Each row is one of 12 films with (11-20) faces. The columns hold band gap and ionisation energy. The values come from PBE+D3(BJ) calculations run in SIESTA. The structures used here come from an earlier relaxation with PBE.

```
crystal           crystal structure   film  band gap (eV)  ionisation energy (eV)
Zn2SeS(11-20)                  P3m1  7.9 Å            2.6                     6.1
Mg2ZnTe2S(11-20)               P3m1  8.7 Å            2.1                     5.7
ZnCdTe2(11-20)                 P3m1  9.0 Å            1.9                     5.3
Cd5Se2S3(11-20)                 R3m  6.4 Å            1.8                     5.7
MgAlInO4(11-20)                 R3m  5.0 Å            1.6                     5.5
Al4C3(11-20)                   R-3m  6.7 Å            1.4                     4.6
In4SbAs3(11-20)                P3m1  8.9 Å            1.0                     4.9
AlGaCu2O4(11-20)              P-3m1  7.4 Å            1.0                     4.9
In5As3P2(11-20)                 R3m  6.5 Å            0.7                     4.9
AlGa2As2P(11-20)               P3m1  6.0 Å            0.4                     5.2
Al3GaAs3P(11-20)                R3m  6.0 Å            0.4                     5.2
SiSnC2(11-20)                  P3m1  8.4 Å            0.3                     4.7
```

Where the ionisation energy is higher, the band gap is usually larger too. Compare AlGa2As2P(11-20) with Al4C3(11-20). The ionisation energy of AlGa2As2P(11-20), 5.2 eV, is higher than the 4.6 eV of Al4C3(11-20). The band gap of AlGa2As2P(11-20), 0.4 eV, is smaller than the 1.4 eV of Al4C3(11-20). This goes against the tendency. Al3GaAs3P(11-20) and In4SbAs3(11-20) are a further exception. Al3GaAs3P(11-20) has the higher ionisation energy, at 5.2 eV against 4.9 eV. Its band gap is still smaller, at 0.4 eV against 1.0 eV. The ionisation energy ranges from 4.6 eV for Al4C3(11-20) to 6.1 eV for Zn2SeS(11-20).